Calculations with PBEsol in the unnamed code gave the electron mean free path at 300 K, density and electron–phonon coupling constant for 11 crystals of two elements, which are tabulated below.

| crystal | electron mean free path at 300 K (nm) | density (g/cm³) | electron–phonon coupling λ |
|---|---|---|---|
| Nb3B2 (P4/mbm) | 17.56 | 8.03 | 0.2 |
| Ag3Sb (P-3m1) | 11.30 | 9.67 | 0.6 |
| ZrW2 (cubic Laves) | 14.01 | 14.01 | 0.2 |
| Ti3C2 (P-3m1) | 6.16 | 4.73 | 0.3 |
| TaW7 (Pm-3) | 7.93 | 18.83 | 0.3 |
| ZrN (rock salt) | 6.09 | 7.41 | 0.7 |
| Al3Pd2 (P-3m1) | 24.39 | 6.19 | 0.2 |
| Ta5V (Cmmm) | 2.68 | 15.60 | 1.0 |
| Cu3Pd (P6_3/mmc) | 29.79 | 10.11 | 0.1 |
| MoGe (P2_13) | 1.66 | 9.27 | 0.9 |
| AlCu (R-3m) | 15.03 | 5.66 | 0.3 |

Of the crystals listed, TaW7 had the highest density (18.83 g/cm³) and Ti3C2 the lowest (4.73 g/cm³). The values gave no indication of a clear link between the electron mean free path at 300 K and the density.